# Maximum gap near the Fermi level and change in volume per atom of magnesium-doped crystals that contain oxygen: calculated values

I ran r2SCAN calculations in the unnamed code for 9 magnesium-doped crystals that contain oxygen, and the table gives their maximum gap near the Fermi level and change in volume per atom.

| crystal | crystal structure | defect | max. gap near the Fermi level (eV) | change in volume (%) |
|---|---|---|---|---|
| YAlO3 | R32 | Mg-doped, cell of 40 atoms | 4.8 | 1.289 |
| YTaO4 | C2/c | Mg-doped, cell of 24 atoms | 4.5 | −1.756 |
| ScAlGaInO6 | R3 | Mg-doped, cell of 40 atoms | 3.9 | −0.401 |
| Li6BrClO2 | P4/mmm | Mg-doped, cell of 30 atoms | 3.6 | 4.804 |
| BaTiO3 | R3m | Mg-doped, cell of 45 atoms | 2.9 | −0.961 |
| TiO2 | I4_1/amd | Mg-doped, cell of 30 atoms | 2.4 | 0.949 |
| LaBi2IO4 | P4/mmm | Mg-doped, cell of 32 atoms | 2.1 | 1.952 |
| Na3AgO2 | Ibam | Mg-doped, cell of 24 atoms | 1.2 | 0.301 |
| ZnCdO2 | P-4m2 | Mg-doped, cell of 32 atoms | 0.5 | 0.029 |

At the top of the maximum gap near the Fermi level range is Mg-doped YAlO3 with 4.8 eV, and at the bottom is Mg-doped ZnCdO2 with 0.5 eV. In this table, the change in volume per atom and the maximum gap near the Fermi level show no clear relation.